**Crystals that contain antimony: band gap and effective hole mass**

These 7 crystals that contain antimony are listed with their band gap and effective hole mass, which we calculated with PBEsol in Quantum ESPRESSO. With PBEsol, calculated band gaps tend to come out smaller than the measured values.

| crystal | structure | band gap (eV) | hole mass (mₑ) |
|---|---|---|---|
| CdSb2 | Pna2_1 | 0.62 | 0.33 |
| Ga4SbAsP2 | I-4 | 0.68 | 0.14 |
| CsSb2Se4 | P-1 | 0.81 | 0.58 |
| WSb2O6 | Aea2 | 1.10 | 1.88 |
| MgSb2O6 | P4_2/mnm | 1.19 | 1.49 |
| TlSbO3 | R-3 | 2.38 | 1.06 |
| CsSbP2O8 | P-3 | 3.16 | 2.37 |

The largest effective hole mass belongs to CsSbP2O8, at 2.37 mₑ, and the smallest effective hole mass to Ga4SbAsP2, at 0.14 mₑ. Sort by effective hole mass and the band gap mostly climbs along, though a few crystals step out of line. Take WSb2O6 and TlSbO3: the effective hole mass is larger for WSb2O6 (1.88 mₑ against 1.06 mₑ), but the band gap is smaller (1.10 eV against 2.38 eV). The mean effective hole mass is 1.70 mₑ for the 4 crystals that contain oxygen and 0.35 mₑ for all the others.